We collect here the elastic constant C11 and volume per atom of 11 crystals of three elements. Each value was computed with r2SCAN using VASP 6.6.1.

```
crystal                    C11 (GPa)  volume per atom (Å³)
GaAgTe2 (P-4m2)                   74                 30.67
RbIO3 (R3m)                       54                 18.56
BaTiF6 (R-3m)                    107                 14.26
TiNbAl2 (P4/mmm)                 274                 16.34
CsHgSb (P6_3/mmc)                 56                 40.84
CuSbN2 (I-42d)                   164                 13.33
Zr3HfN4 (Pm-3m)                  585                 11.92
Hg2TeS (I-42d)                    59                 30.53
Rh3Pb2Te2 (R-3m)                 143                 22.07
LaGaO3 (cubic perovskite)        353                 11.70
Y3InN4 (R-3m)                    333                 14.14
```

Zr3HfN4 shows the highest elastic constant C11 in the table, with 585 GPa. RbIO3 lies at the other end, with 54 GPa. Where the volume per atom is larger, the elastic constant C11 is usually lower.

GaAgTe2 runs against this tendency when compared with RbIO3. Its volume per atom is larger, with 30.67 Å³ as opposed to 18.56 Å³. Its elastic constant C11, however, is higher, with 74 GPa as opposed to 54 GPa. A mean elastic constant C11 of 361 GPa is found for the 3 crystals that contain nitrogen. The other crystals give a mean of 140 GPa. Zr3HfN4 and LaGaO3 have nearly the same volume per atom, 11.92 Å³ and 11.70 Å³. Their elastic constants C11 differ clearly, at 585 GPa and 353 GPa.